Calculated substitution energy, distance to the site's neighbours and change in volume per atom of point defects in crystals that contain sulfur

Given: the substitution energy, distance to the site's neighbours and change in volume per atom of 13 point defects in crystals that contain sulfur, as calculated with r2SCAN+SOC in the unnamed code.

| crystal | crystal structure | defect | substitution energy (eV) | mean distance to neighbours (Å) | change in volume (%) |
|---|---|---|---|---|---|
| Cu2ZnSnS4 | I-4 | Na-doped, cell of 32 atoms | -1.1 | 2.57 | 2.7 |
| NaLuS2 | R-3m | K-doped, cell of 28 atoms | 0.2 | 2.99 | 2.5 |
| NbS | NiAs type | Cl-doped, cell of 36 atoms | 1.7 | 2.73 | 1.0 |
| BeAg2SiS4 | I-4 | Ge-doped, cell of 40 atoms | 1.0 | 2.23 | 0.7 |
| NbCu3S4 | P-43m | Ir-doped, cell of 32 atoms | 4.9 | 2.26 | 0.2 |
| CdCu2GeS4 | Pmn2_1 | Ga-doped, cell of 32 atoms | -0.8 | 2.28 | 0.1 |
| TiS | NiAs type | V-doped, cell of 36 atoms | 1.2 | 2.45 | -0.6 |
| CdS | zinc blende | Re-doped, cell of 32 atoms | 4.3 | 2.29 | -0.7 |
| Cu2HgGeS4 | Pmn2_1 | Si-doped, cell of 32 atoms | -0.9 | 2.15 | -0.9 |
| ZnS | P6_3mc | Be-doped, cell of 32 atoms | -0.3 | 2.17 | -1.8 |
| CuSbS2 | Pnma | C-doped, cell of 32 atoms | 4.2 | 2.03 | -1.8 |
| Ag2S3 | Fdd2 | Cu-doped, cell of 30 atoms | -0.2 | 2.23 | -6.1 |
| InS | Pnnm | Zn-doped, cell of 32 atoms | 3.9 | 2.75 | -9.2 |

Sorting by substitution energy does not sort the crystals by change in volume per atom in any clear way. At 4.9 eV, the substitution energy of Ir-doped NbCu3S4 is the highest. At -1.1 eV, that of Na-doped Cu2ZnSnS4 is the lowest.